For 18 point defects in crystals that contain tin, we calculated the maximum gap near the Fermi level and change in volume per atom with HSE06, using the unnamed plane-wave code, and collect the results in the following table.

```json
[
  {"crystal": "ZnIn2SnAs4", "crystal structure": "I-42m", "defect": "Te-doped, cell of 32 atoms", "max. gap near the Fermi level (eV)": 0.37, "change in volume (%)": 2.5},
  {"crystal": "BaAu2SnS4", "crystal structure": "C222_1", "defect": "Pb-doped, cell of 32 atoms", "max. gap near the Fermi level (eV)": 1.33, "change in volume (%)": 0.4},
  {"crystal": "ZnSnO3", "crystal structure": "R-3", "defect": "Se-doped, cell of 40 atoms", "max. gap near the Fermi level (eV)": 1.54, "change in volume (%)": 2.3},
  {"crystal": "Cd2SnO4", "crystal structure": "Pbam", "defect": "Al-doped, cell of 28 atoms", "max. gap near the Fermi level (eV)": 1.55, "change in volume (%)": -2.6},
  {"crystal": "CaSnO3", "crystal structure": "R-3", "defect": "Pb-doped, cell of 40 atoms", "max. gap near the Fermi level (eV)": 4.26, "change in volume (%)": 0.9},
  {"crystal": "Ca3SnO", "crystal structure": "Pm-3m", "defect": "Ge-doped, cell of 40 atoms", "max. gap near the Fermi level (eV)": 0.42, "change in volume (%)": -0.8},
  {"crystal": "Nb2FePtSn2", "crystal structure": "I-42d", "defect": "P-doped, cell of 24 atoms", "max. gap near the Fermi level (eV)": 0.98, "change in volume (%)": -1.9},
  {"crystal": "SnPb3Se4", "crystal structure": "Pmn2_1", "defect": "Ge-doped, cell of 32 atoms", "max. gap near the Fermi level (eV)": 0.24, "change in volume (%)": -0.6},
  {"crystal": "ZnSnAs2", "crystal structure": "I-42d", "defect": "Pb-doped, cell of 32 atoms", "max. gap near the Fermi level (eV)": 0.51, "change in volume (%)": 0.6},
  {"crystal": "SnO2", "crystal structure": "Pbcn", "defect": "25% Mn", "max. gap near the Fermi level (eV)": 3.24, "change in volume (%)": -6.1},
  {"crystal": "Sn2Pb4Te5Se", "crystal structure": "P3m1", "defect": "Ge-doped, cell of 36 atoms", "max. gap near the Fermi level (eV)": 0.89, "change in volume (%)": -0.4},
  {"crystal": "Ca2SnO4", "crystal structure": "Pbam", "defect": "P-doped, cell of 28 atoms", "max. gap near the Fermi level (eV)": 1.37, "change in volume (%)": 5.6},
  {"crystal": "SnS2", "crystal structure": "Fd-3m", "defect": "Ge-doped, cell of 48 atoms", "max. gap near the Fermi level (eV)": 2.02, "change in volume (%)": -1.1},
  {"crystal": "Sr2SnO4", "crystal structure": "Cmce", "defect": "In-doped, cell of 28 atoms", "max. gap near the Fermi level (eV)": 3.74, "change in volume (%)": 1.1},
  {"crystal": "CdSnP2", "crystal structure": "I-42d", "defect": "Ga-doped, cell of 40 atoms", "max. gap near the Fermi level (eV)": 1.20, "change in volume (%)": -1.2},
  {"crystal": "MgAg2SnTe4", "crystal structure": "I-42m", "defect": "Zn-doped, cell of 40 atoms", "max. gap near the Fermi level (eV)": 0.82, "change in volume (%)": -0.8},
  {"crystal": "ZnSnP2", "crystal structure": "I-42d", "defect": "10% Te", "max. gap near the Fermi level (eV)": 1.13, "change in volume (%)": 2.5},
  {"crystal": "Ga4SnSb2Te", "crystal structure": "I-42m", "defect": "As-doped, cell of 32 atoms", "max. gap near the Fermi level (eV)": 0.64, "change in volume (%)": -1.9}
]
```

For these crystals, the maximum gap near the Fermi level and the change in volume per atom appear to vary independently of each other. If the table is split into the 4 crystals that contain zinc and the others, the mean change in volume per atom is 2.0 % for the first group and −0.7 % for the second. The maximum gap near the Fermi level hardly distinguishes Se-doped ZnSnO3 (1.54 eV) from Al-doped Cd2SnO4 (1.55 eV), but the change in volume per atom does: 2.3 % against −2.6 %.